## Summary of band gaps across crystals that contain fluorine

The table lists band gaps for 7 crystals that contain fluorine, calculated with rev-vdW-DF2 in VASP. Before these runs, all structures were relaxed using PBEsol. The mean atomic mass is not a calculated result. It follows from the formula.

```
crystal,structure,band gap (eV),mean atomic mass (u)
Cd3Br4F2,I4/mmm,1.775,77.2
BaHgF4,R-3m,2.265,69.0
Rb2TlWF6,Fm-3m,0.000,67.3
BaCdF4,R-3m,3.830,54.3
Ba2SrF6,P-3m1,6.550,52.9
BaMgF4,R-3m,5.326,39.6
KYF4,R-3m,7.176,34.0
```

The band gap is largest for KYF4 and smallest for Rb2TlWF6, at 7.176 eV and 0.000 eV. As a rule, though not without exceptions, a crystal with a higher mean atomic mass has a smaller band gap. The comparison between Cd3Br4F2 and Rb2TlWF6 breaks the pattern. The mean atomic mass is 77.2 u for Cd3Br4F2 and 67.3 u for Rb2TlWF6, but the band gap of Cd3Br4F2, 1.775 eV, is larger than the 0.000 eV found for Rb2TlWF6.